Crystals that contain caesium: formation energy, band gap and net spin moment per atom

Calculations with PBEsol in Quantum ESPRESSO 7.5 gave the formation energy, band gap and net spin moment per atom listed here for 6 crystals that contain caesium. No calculation is needed for the mean atomic mass, which follows from the formula.

```
crystal           structure  formation energy (eV/atom)  band gap (eV)  mean atomic mass (u)  net moment per atom (μB)
Cs4VGaAs4              I222                       -0.46            0.0                    95                     0.006
Cs4MoS4               P-43m                       -0.92            0.2                    84                     0.222
Cs2InCoF6             Fm-3m                       -2.25            0.0                    55                     0.229
Cs2MnTlF6             Fm-3m                       -2.49            0.0                    64                     0.400
CsNaMnF6              F-43m                       -2.67            2.6                    36                     0.333
CsTiF3     cubic perovskite                       -2.78            0.0                    48                     0.400
```

The highest formation energy in the table belongs to Cs4VGaAs4, at -0.46 eV/atom, and the lowest to CsTiF3, at -2.78 eV/atom. Across the table, the net spin moment per atom tends to be smaller in crystals whose formation energy is higher. Cs2MnTlF6 and CsNaMnF6 go against this tendency. The formation energy of Cs2MnTlF6 is higher (-2.49 eV/atom against -2.67 eV/atom), yet its net spin moment per atom is larger: 0.400 μB against 0.333 μB.